# Computed effective electron mass, Poisson's ratio and Young's modulus of crystals that contain carbon

The table lists the effective electron mass, Poisson's ratio and Young's modulus of 9 crystals that contain carbon, which we calculate with PBEsol in GPAW.

```
crystal,structure,electron mass (mₑ),Poisson's ratio,Young's modulus (GPa)
TiC,zinc blende,0.5,0.41,94.82
VGaC2,R3m,0.6,0.35,156.82
Al4SeC2S,I-4,0.3,0.26,159.27
SiCO4,I4_1md,0.5,0.31,173.77
ZnSiCS,R3m,0.3,0.24,210.10
Si3GeC2,Cmc2_1,0.3,0.21,276.92
Li4AlGa3C4,P-43m,0.4,0.14,285.43
Si7SnC8,F-43m,0.4,0.19,385.51
SiC,wurtzite,0.4,0.18,430.61
```

Where the Poisson's ratio is higher, the Young's modulus is usually lower. An exception is SiCO4, whose Poisson's ratio of 0.31 is higher than that of Al4SeC2S (0.26), while its Young's modulus, 173.77 GPa, is higher than that of Al4SeC2S, 159.27 GPa. Of all entries, TiC has the highest Poisson's ratio, at 0.41, and Li4AlGa3C4 has the lowest, at 0.14.